Crystals that contain tungsten: volume per atom and density

The values below are calculated, not measured. They give the volume per atom and density of 10 crystals that contain tungsten, from PBE runs in the unnamed code. The mean atomic mass comes from the formula alone, not from the calculations.

| crystal | structure | volume per atom (Å³) | mean atomic mass (u) | density (g/cm³) |
|---|---|---|---|---|
| Au2W | Pn-3m | 32.4 | 192.59 | 9.88 |
| W3Se | Cu3Au type | 16.5 | 157.62 | 15.87 |
| WSb | CsCl type | 18.5 | 152.80 | 13.75 |
| CrW3 | Cu3Au type | 15.4 | 150.88 | 16.26 |
| W2Se | P6_3mc | 18.5 | 148.88 | 13.37 |
| W2Se | antifluorite | 17.7 | 148.88 | 14.00 |
| GaW2 | P6/mmm | 16.4 | 145.80 | 14.79 |
| CuW2 | P6_422 | 15.0 | 143.74 | 15.93 |
| Ag4W3 | Pm-3m | 21.4 | 140.43 | 10.88 |
| Cd3W | I4/mmm | 19.5 | 130.27 | 11.07 |

The volume per atom is largest for Au2W (32.4 Å³) and smallest for CuW2 (15.0 Å³). The table shows a trend. When the density is higher, the volume per atom is mostly smaller. Among the departures from this tendency is W3Se. Its density of 15.87 g/cm³ exceeds the 14.79 g/cm³ of GaW2, whereas its volume per atom (16.5 Å³) is larger than the 16.4 Å³ found for GaW2. Density equals mean atomic mass divided by volume per atom. For W3Se the volume per atom is larger than for GaW2. But the mean atomic mass is also larger, 157.62 u against 145.80 u. The mass wins, and W3Se is denser.